## Distance to the site's neighbours and change in volume per atom computed for a set of point defects in crystals that contain selenium

What follows are 8 point defects in crystals that contain selenium with their distance to the site's neighbours and change in volume per atom. Every value comes from our own PBE+D3(BJ) calculations in the unnamed plane-wave code.

| crystal | crystal structure | defect | mean distance to neighbours (Å) | change in volume (%) |
|---|---|---|---|---|
| SnSeS | P3m1 | Bi-doped, −1.2% biaxial strain in the (0001) plane, cell of 27 atoms | 3.023 | 0.58 |
| Sb4Te3Se3 | C2/m | 16.7% Cl | 2.927 | 1.70 |
| WSeS | C2/m | Te-doped, cell of 24 atoms | 2.711 | 1.72 |
| Ga3InSe4 | P3m1 | 8.33% Sn | 2.682 | 1.31 |
| ZrTiSe2S2 | P3m1 | 25% As | 2.638 | -2.33 |
| GaIn3Se2S2 | P3m1 | As-doped, cell of 32 atoms | 2.589 | -0.08 |
| WMoSe4 | C2/m | V-doped, cell of 24 atoms | 2.481 | -0.65 |
| WMoSe2S2 | P3m1 | P-doped, cell of 48 atoms | 2.421 | -0.75 |

The largest distance to the site's neighbours belongs to Bi-doped SnSeS, with 3.023 Å, and the smallest distance to the site's neighbours to P-doped WMoSe2S2, with 2.421 Å. If you sort by change in volume per atom, you will see the distance to the site's neighbours climb along with it for most of the crystals, though not for every one. An exception to watch for is Te-doped WSeS. Its change in volume per atom of 1.72 % is above the 0.58 % of Bi-doped SnSeS, and still its distance to the site's neighbours (2.711 Å) is smaller than that of Bi-doped SnSeS (3.023 Å). For the 3 entries that contain tungsten, the mean distance to the site's neighbours comes to 2.538 Å. For all other entries it is 2.772 Å.